The surface energy, work function and density of states near the Fermi level shown below were computed for 10 films with (001) faces using r2SCAN in GPAW 26.7.0.

| crystal | crystal structure | film | surface energy (J/m²) | work function (eV) | DOS within 0.2 eV of the Fermi level (states/eV per atom) |
|---|---|---|---|---|---|
| PtGe(001) | Pnma | 15.2 Å | 1.24 | 4.72 | 0.33 |
| TiC(001) | rock salt | 10.7 Å | 1.78 | 4.62 | 0.13 |
| RhGe(001) | Pnma | 12.9 Å | 1.63 | 4.58 | 0.44 |
| AlPt(001) | P2_13 | 12.2 Å | 1.52 | 4.49 | 0.22 |
| CoWP(001) | Pnma | 10.0 Å | 2.52 | 4.32 | 0.56 |
| Ta3Si5Ge(001) | C2 | 6.6 Å | 2.46 | 4.24 | 0.63 |
| TiGe2(001) | Fddd | 13.1 Å | 1.66 | 4.19 | 0.64 |
| Ti2AlCu(001) | P2_1/m | 7.5 Å | 2.56 | 4.12 | 1.59 |
| W3Mo2(001) | C2/m | 14.9 Å | 3.52 | 3.78 | 0.60 |
| Ti2VN3(001) | I4/mmm | 18.8 Å | 1.17 | 3.02 | 0.51 |

A larger work function generally goes along with a lower density of states near the Fermi level in this set. Among the departures from this tendency is Ta3Si5Ge(001). Its work function of 4.24 eV exceeds the 3.02 eV of Ti2VN3(001), whereas its density of states near the Fermi level (0.63 states/eV per atom) is higher than the 0.51 states/eV per atom found for Ti2VN3(001). Likewise, TiGe2(001) has a larger work function than W3Mo2(001) (4.19 eV and 3.78 eV, respectively), but the density of states near the Fermi level of TiGe2(001) is higher: 0.64 states/eV per atom, compared with 0.60 states/eV per atom for W3Mo2(001).